The following table holds mean nearest-neighbour distance and maximum zone-centre phonon frequency without LO shift of 11 crystals of space group P4/mmm, as computed with MACE-MPA-0 in MACE 0.3.16. The mean atomic mass is not a calculated result. It follows directly from the formula.

```
crystal     mean atomic mass (u)  mean nearest-neighbour distance (Å)  max. phonon at Γ, no LO shift (cm⁻¹)
Lu2ScAlO6                     52                               2.0269                                   857
ZrTi2MoN4                     42                               2.1144                                   509
La3ScTi2O9                    47                               2.1478                                   675
HfMoC2                        75                               2.2502                                   587
Al4CoPtRh2                    71                               2.5626                                   351
ZrNiSi2                       52                               2.6899                                   309
Zr3HfS8                       59                               2.7018                                   291
TaAl2Rh                       84                               2.7548                                   323
Ta5CoMo4                     135                               2.7648                                   226
KZr2BiSe6                     90                               2.8141                                   229
InAu                         156                               3.0417                                    83
```

We see a general tendency for a higher maximum zone-centre phonon frequency without LO shift to go with a smaller mean nearest-neighbour distance. Compare La3ScTi2O9 with ZrTi2MoN4: the maximum zone-centre phonon frequency without LO shift of La3ScTi2O9 is higher (675 cm⁻¹ against 509 cm⁻¹), and still its mean nearest-neighbour distance is larger, at 2.1478 Å against 2.1144 Å. The maximum zone-centre phonon frequency without LO shift is highest for Lu2ScAlO6 (857 cm⁻¹) and lowest for InAu (83 cm⁻¹).

Whether each of these crystals can actually be made does not follow from the calculations, and some are known only on paper.